The volume per atom, lattice parameter c and band gap below are computed values. We got them with SG4 in VASP, for 9 crystals of space group R-3m that contain oxygen.

| crystal | volume per atom (Å³) | c (Å) | band gap (eV) |
|---|---|---|---|
| CoPtO2 | 10.06 | 17.7357 | 0.0 |
| Mg2Al3GaO8 | 9.72 | 14.2512 | 4.4 |
| NbGaO2 | 12.34 | 20.6936 | 0.0 |
| AlAgO2 | 10.93 | 18.2854 | 1.5 |
| CoCuO2 | 9.66 | 16.8717 | 0.5 |
| VGaO2 | 10.71 | 19.5474 | 0.0 |
| CoPdO2 | 10.06 | 17.6341 | 0.0 |
| TaGaO2 | 12.65 | 21.1050 | 0.0 |
| Mg2AlGa3O8 | 10.19 | 14.2856 | 3.5 |

- Now compare the lattice parameter c with the volume per atom. A larger lattice parameter c mostly comes with a larger volume per atom.
- Here's an exception. The lattice parameter c of CoPtO2, 17.7357 Å, is larger than the 14.2856 Å of Mg2AlGa3O8. Even so, the volume per atom of CoPtO2 is smaller: 10.06 Å³, where Mg2AlGa3O8 has 10.19 Å³.
- For the lattice parameter c, the two ends are TaGaO2 at 21.1050 Å and Mg2Al3GaO8 at 14.2512 Å.
- Split the table. The 3 crystals that contain aluminium have a mean lattice parameter c of 15.6074 Å. The others have 18.9312 Å.
- Follow one element down its group: VGaO2 19.5474 Å, NbGaO2 20.6936 Å, TaGaO2 21.1050 Å. The lattice parameter c increases at every step.